### Results for films that contain selenium: ionisation energy, band gap, electron affinity and surface energy

This table gives calculated values, not measured ones: the ionisation energy, band gap, electron affinity and surface energy of 6 films that contain selenium, obtained with PBE+D3 in CP2K.

```
crystal,crystal structure,film,ionisation energy (eV),band gap (eV),electron affinity (eV),surface energy (J/m²)
LaCuSeO(100),P4/nmm,8.1 Å,3.587,1.43,2.16,0.98
CaSe(001),rock salt,5.9 Å,5.016,2.60,2.42,0.56
GaCuSe2(110),I-42d,4.0 Å,5.364,1.67,3.69,0.51
Hg3SeS2(010),Cm,12.6 Å,5.488,0.46,5.03,0.31
CdHgSeS(11-20),R3m,8.6 Å,5.687,1.09,4.60,0.39
Zn3SeS2(11-20),P3m1,5.8 Å,5.758,2.29,3.46,0.65
```

LaCuSeO(100) has the highest surface energy in the table, at 0.98 J/m², and Hg3SeS2(010) the lowest, at 0.31 J/m². Where the electron affinity is larger, the surface energy is mostly lower. Zn3SeS2(11-20) departs from this tendency: its electron affinity is larger than that of CaSe(001) (3.46 eV against 2.42 eV), yet its surface energy is higher (0.65 J/m² against 0.56 J/m²). For the 3 crystals that contain sulfur, the mean surface energy comes to 0.45 J/m². The remaining crystals average 0.68 J/m².